Change in volume per atom and distance to the site's neighbours across a set of point defects in crystals that contain gallium

Using GPAW with PBE, the change in volume per atom and distance to the site's neighbours were calculated for 14 point defects in crystals that contain gallium, and the results are collected in the table below.

\begin{tabular}{lrrrr}
\hline
crystal & crystal structure & defect & change in volume (\%) & mean distance to neighbours (Å) \\
\hline
CaGaGeH & P3m1 & Sn-doped, cell of 36 atoms & 2.08 & 1.97 \\
Ga4InAs5 & R3m & Be-doped, cell of 30 atoms & -2.74 & 2.32 \\
AlGa4As5 & R3m & Zn-doped, cell of 30 atoms & -0.27 & 2.47 \\
Al4GaSbAs4 & R3m & Ge-doped, cell of 30 atoms & 0.09 & 2.47 \\
Al3Ga4As7 & Cm & Ge-doped, cell of 28 atoms & 1.21 & 2.55 \\
Li4Ga2PdPt & R3m & Si-doped, cell of 32 atoms & -1.04 & 2.56 \\
GaIn2SbAs2 & P3m1 & Al-doped, cell of 24 atoms & -0.03 & 2.63 \\
Ta3Ga2 & P4/mbm & Al-doped, cell of 30 atoms & 0.08 & 2.69 \\
GaInSbAs & R3m & 25\% Se & 2.32 & 2.76 \\
Ga3Sb2As & P3m1 & Te-doped, cell of 24 atoms & 3.35 & 2.80 \\
Ga & Cmce & Mg-doped, cell of 32 atoms & 0.64 & 2.81 \\
GaAu & Pnma & 6.25\% Pt & -1.10 & 2.83 \\
Al3Ga & C2/m & Zn-doped, cell of 36 atoms & -0.45 & 2.86 \\
AlGa & Aem2 & Pb-doped, cell of 32 atoms & 0.46 & 3.23 \\
\hline
\end{tabular}

No clear tendency links the change in volume per atom to the distance to the site's neighbours in these results. Of the crystals in the table, Pb-doped AlGa has the largest distance to the site's neighbours, at 3.23 Å, and Sn-doped CaGaGeH has the smallest distance to the site's neighbours, at 1.97 Å.